## Calculated volume per atom and density for crystals of three elements

For 7 crystals of three elements I calculated the volume per atom and density with PET-OMat-S, using UPET. The results are in the table. The mean atomic mass column comes straight from the formula, not from the calculations.

```
crystal           structure  mean atomic mass (u)  volume per atom (Å³)  density (g/cm³)
Al8CoNi3              Pm-3m                    38                 15.19              4.1
PbSbO3     cubic perovskite                    75                 14.93              8.4
NaYbS2                 R-3m                    65                 22.15              4.9
Ca2SeS                P-6m2                    48                 30.40              2.6
Ni2Pt3Ir5                Cm                   166                 14.21             19.4
ZrCoF6                Fm-3m                    33                 16.86              3.3
Al2NiRu              I4/mmm                    53                 12.79              6.9
```

Ca2SeS has the largest volume per atom in the table, 30.40 Å³, and Al2NiRu has the smallest volume per atom, 12.79 Å³. As a rule in this table, a higher density goes together with a smaller volume per atom.

I note PbSbO3 against Al2NiRu as an exception: the density is 8.4 g/cm³ vs. 6.9 g/cm³, so the density of PbSbO3 is higher, while its volume per atom, 14.93 Å³, is larger than the 12.79 Å³ I get for Al2NiRu. I checked why PbSbO3 beats Al2NiRu in density when it has the larger volume per atom. Mean atomic mass is 75 u for PbSbO3 and 53 u for Al2NiRu, and density is mass over volume per atom, so the heavier atoms settle it.